# Calculated density, elastic constant C12 and elastic constant C13 of crystals of three elements

We calculate the density, elastic constant C12 and elastic constant C13 of 17 crystals of three elements with PET-OMAD-S, using UPET, and collect the values in the table below.

| crystal | structure | density (g/cm³) | C12 (GPa) | C13 (GPa) |
|---|---|---|---|---|
| Li3MgAl4 | P-4m2 | 1.904 | 12.60 | 42.4 |
| Mg3Te2Se | P3m1 | 3.657 | 30.61 | 25.6 |
| ZnSnP2 | I-42d | 4.585 | 54.11 | 54.8 |
| TaNbAl10 | R-3 | 4.731 | 37.96 | 65.8 |
| CdSnP2 | I-42d | 4.857 | 46.96 | 48.0 |
| AlGa4As5 | R3m | 4.964 | 39.86 | 31.6 |
| YGaN2 | P-4m2 | 5.370 | 70.75 | 106.5 |
| BeSnSb2 | I-42d | 5.612 | 39.23 | 38.9 |
| GaIn3Sb4 | P3m1 | 5.656 | 31.74 | 23.4 |
| ScNbC2 | R-3m | 5.850 | 106.47 | 119.2 |
| Al2NiCu | P4/mmm | 5.965 | 127.71 | 125.5 |
| VMo4Si10 | I4/mmm | 6.035 | 119.04 | 91.2 |
| InBN2 | R3m | 6.096 | 268.10 | 110.5 |
| Zr3CN2 | P-3m1 | 7.171 | 127.30 | 150.3 |
| Zr2TiNb3 | P-6m2 | 7.524 | 130.67 | 79.2 |
| Zr3MoN4 | P-6m2 | 7.904 | 164.86 | 174.6 |
| TiPdGe | P4/nmm | 8.140 | 141.36 | 96.4 |

TiPdGe has the highest density in the table, 8.140 g/cm³, and Li3MgAl4 has the lowest, 1.904 g/cm³. The density and the elastic constant C12 largely go together: a higher density usually comes with a higher elastic constant C12. The tendency does not hold for GaIn3Sb4 and ZnSnP2. With 5.656 g/cm³ against 4.585 g/cm³, GaIn3Sb4 has the higher density, yet its elastic constant C12 is lower: 31.74 GPa against 54.11 GPa. Of the crystals in the table, 3 contain zirconium. Their mean density is 7.533 g/cm³, that of the others 5.244 g/cm³.